## Computed volume per atom, Fermi velocity and density of states near the Fermi level across crystals of the Cu3Au type

For this exercise we computed the volume per atom, Fermi velocity and density of states near the Fermi level of 12 crystals of the Cu3Au type with r2SCAN+rVV10, using the unnamed plane-wave code, and collected the results in the following table.

| crystal | volume per atom (Å³) | mean Fermi velocity (×10⁵ m/s) | DOS within 0.2 eV of the Fermi level (states/eV per atom) |
|---|---|---|---|
| Ni3Si | 10.32 | 1.59 | 0.5 |
| FeNi3 | 10.74 | 3.92 | 0.6 |
| Ni3Ge | 10.91 | 1.53 | 0.6 |
| Ni3Pt | 11.75 | 3.02 | 1.2 |
| Co3Pt | 12.05 | 4.14 | 0.7 |
| Fe3Pd | 12.88 | 3.23 | 0.9 |
| Fe3Pt | 12.98 | 3.13 | 0.9 |
| PdRu3 | 13.68 | 5.38 | 1.1 |
| PtRu3 | 13.79 | 6.38 | 1.0 |
| Al3Pt | 14.73 | 6.79 | 0.4 |
| Mg3Cd | 21.34 | 10.95 | 0.4 |
| Mg3Sc | 22.75 | 4.78 | 0.8 |

There is a general tendency in the table for the volume per atom to increase as the Fermi velocity increases. Not every pair follows the trend. Compare FeNi3 and Ni3Pt: the Fermi velocity is 3.92 ×10⁵ m/s for FeNi3 and 3.02 ×10⁵ m/s for Ni3Pt, while the volume per atom is 10.74 Å³ and 11.75 Å³, so here the volume per atom is smaller for the crystal whose Fermi velocity is higher. Of all the crystals here, Mg3Sc has the largest volume per atom (22.75 Å³), while Ni3Si has the smallest (10.32 Å³).